Effective electron mass and band gap of 7 crystals that contain caesium, from PBE calculations in FLEUR. The structures used had been relaxed with LDA.

```
crystal             electron mass (mₑ)  band gap (eV)
CsPbBr2Cl (P4/mmm)               0.185            1.4
CsPbBrCl2 (P4/mmm)               0.188            1.4
Cs2InBiF6 (Fm-3m)                0.374            1.5
Cs2TlBiF6 (Fm-3m)                0.428            2.5
Cs2AgBiF6 (Fm-3m)                0.743            2.6
Cs2ICl (R-3m)                    0.358            4.3
Cs2RbBiF6 (Fm-3m)                0.960            4.7
```

- The largest effective electron mass belongs to Cs2RbBiF6 at 0.960 mₑ, the smallest effective electron mass to CsPbBr2Cl at 0.185 mₑ.
- On the whole, the larger the effective electron mass, the larger the band gap.
- For Cs2TlBiF6 the effective electron mass is larger than for Cs2ICl (0.428 mₑ, 0.358 mₑ), but the band gap is smaller (2.5 eV, 4.3 eV).
- The 3 crystals that contain chlorine have a mean effective electron mass of 0.244 mₑ, the others 0.626 mₑ.